# Elastic constant C11 and elastic constant C13 of crystals of three elements

Calculation setup: r2SCAN+D4, code VASP. The table gives elastic constant C11 and elastic constant C13 for 10 crystals of three elements.

| crystal | C11 (GPa) | C13 (GPa) |
|---|---|---|
| Mg4Te3Se (P3m1) | 61.34 | 28.5 |
| K4SeS (R-3m) | 31.31 | 13.7 |
| CdH2O2 (P-3m1) | 122.81 | 28.2 |
| In2AsP (R-3m) | 127.26 | 61.9 |
| CsCdSb (P4/nmm) | 41.90 | 13.4 |
| GaAlAs2 (P3m1) | 143.12 | 33.1 |
| MgHgTe2 (P3m1) | 59.45 | 26.2 |
| GaAlSb2 (P3m1) | 104.22 | 24.8 |
| KCdSb (P4/nmm) | 56.25 | 15.7 |
| K2IBr (P4/mmm) | 42.57 | 4.8 |

As a rule, elastic constant C11 and elastic constant C13 go up together here: a higher elastic constant C11 mostly comes with a higher elastic constant C13. Compare K2IBr with K4SeS: elastic constant C11 42.57 GPa against 31.31 GPa, so K2IBr has the higher elastic constant C11. Its elastic constant C13, 4.8 GPa, is still lower than the 13.7 GPa of K4SeS. Mean elastic constant C11: 43.38 GPa for the 3 crystals that contain potassium, 94.30 GPa for the remaining ones.